For 6 films that contain zirconium, the mean nearest-neighbour distance and surface energy have been calculated with SevenNet-l3i5+D3(BJ), using SevenNet. The results are collected in the table below.

<table>
<tr><th>crystal</th><th>crystal structure</th><th>film</th><th>mean nearest-neighbour distance (Å)</th><th>surface energy (J/m²)</th></tr>
<tr><td>ZrPtSn(110)</td><td>half-Heusler</td><td>11.3 Å</td><td>2.7129</td><td>1.7</td></tr>
<tr><td>ZrTiO4(100)</td><td>I-4m2</td><td>5.8 Å</td><td>1.9087</td><td>0.9</td></tr>
<tr><td>ZrO2(100)</td><td>Pca2_1</td><td>8.0 Å</td><td>2.0314</td><td>1.4</td></tr>
<tr><td>ZrZnO3(11-20)</td><td>R3c</td><td>10.6 Å</td><td>1.9878</td><td>1.5</td></tr>
<tr><td>ZrHfO4(110)</td><td>I4_1/a</td><td>5.4 Å</td><td>2.0684</td><td>1.9</td></tr>
<tr><td>ZrSi3O8(010)</td><td>Cmmm</td><td>9.5 Å</td><td>1.7825</td><td>1.3</td></tr>
</table>

The values of surface energy are bounded by those of ZrHfO4(110) and ZrTiO4(100), at 1.9 J/m² and 0.9 J/m² respectively. In general, the higher the surface energy, the larger the mean nearest-neighbour distance, with some exceptions. ZrZnO3(11-20) and ZrO2(100) form an exception: the higher surface energy belongs to ZrZnO3(11-20) (1.5 J/m², compared with 1.4 J/m²), whereas its mean nearest-neighbour distance (1.9878 Å) is smaller than that of ZrO2(100) (2.0314 Å).